Computed volume per atom and Debye temperature for crystals that contain selenium

The table below lists the calculated volume per atom and Debye temperature of 7 crystals that contain selenium. All values were obtained with rev-vdW-DF2 in VASP 6.6.1.

<table>
<tr><th>crystal</th><th>volume per atom (Å³)</th><th>elastic Debye temperature (K)</th></tr>
<tr><td>WSe2 (Pa-3)</td><td>20.0</td><td>289</td></tr>
<tr><td>GeSe (NiAs type)</td><td>22.9</td><td>277</td></tr>
<tr><td>CdSe (rock salt)</td><td>23.2</td><td>242</td></tr>
<tr><td>Sn3Te2Se (P-3m1)</td><td>30.6</td><td>225</td></tr>
<tr><td>Sb2TeSe2 (C2/m)</td><td>29.0</td><td>204</td></tr>
<tr><td>Pb4TeSe3 (Pm-3m)</td><td>30.8</td><td>192</td></tr>
<tr><td>CdSe (NiAs type)</td><td>23.5</td><td>157</td></tr>
</table>

There is a broad tendency for the Debye temperature to be lower in crystals whose volume per atom is larger. Compare Sn3Te2Se with CdSe (NiAs type). The volume per atom is larger for Sn3Te2Se (30.6 Å³ against 23.5 Å³), but the Debye temperature of Sn3Te2Se is higher (225 K against 157 K).

With an almost equal volume per atom, 23.2 Å³ for CdSe (rock salt) and 23.5 Å³ for CdSe (NiAs type), the two crystals still differ clearly in their Debye temperature: 242 K against 157 K. The values of the Debye temperature span from 157 K, found for CdSe (NiAs type), to 289 K, found for WSe2.